This section reports density, elastic constant C12 and elastic constant C13 of 12 crystals that contain calcium, computed with MACE-MPA-0 in MACE.

| crystal | density (g/cm³) | C12 (GPa) | C13 (GPa) |
|---|---|---|---|
| CaSn2PbO6 (P4/mmm) | 7.06 | 87.0 | 84.8 |
| BaCaSn2O6 (P4/mmm) | 6.04 | 87.5 | 77.5 |
| Ca8ZnCdO10 (R-3m) | 4.01 | 81.1 | 61.6 |
| CaTiTeO2 (P3m1) | 4.95 | 78.0 | 53.6 |
| CaLu2CrO6 (R-3) | 6.98 | 105.7 | 48.8 |
| CaIn2SbP (P6_3mc) | 4.81 | 23.2 | 33.1 |
| BaCaC2O6 (R-3m) | 3.37 | 50.1 | 32.4 |
| CaLi4N2 (I4_1/amd) | 1.77 | 15.5 | 30.3 |
| CaGe2Sn2 (P-3m1) | 5.22 | 50.8 | 26.8 |
| K2Ca2AsP (P4mm) | 2.29 | 6.7 | 16.4 |
| CsCa4AsO3 (P-6m2) | 2.93 | 50.9 | 14.8 |
| RbCa4AsO3 (P-6m2) | 2.73 | 54.0 | 11.3 |

The density ranges from 1.77 g/cm³ for CaLi4N2 to 7.06 g/cm³ for CaSn2PbO6. There is a tendency for the elastic constant C12 to be higher in crystals whose density is higher, with some exceptions. A counterexample is CaIn2SbP against RbCa4AsO3: its density is higher (4.81 g/cm³ against 2.73 g/cm³), but its elastic constant C12 of 23.2 GPa is lower than the 54.0 GPa of RbCa4AsO3.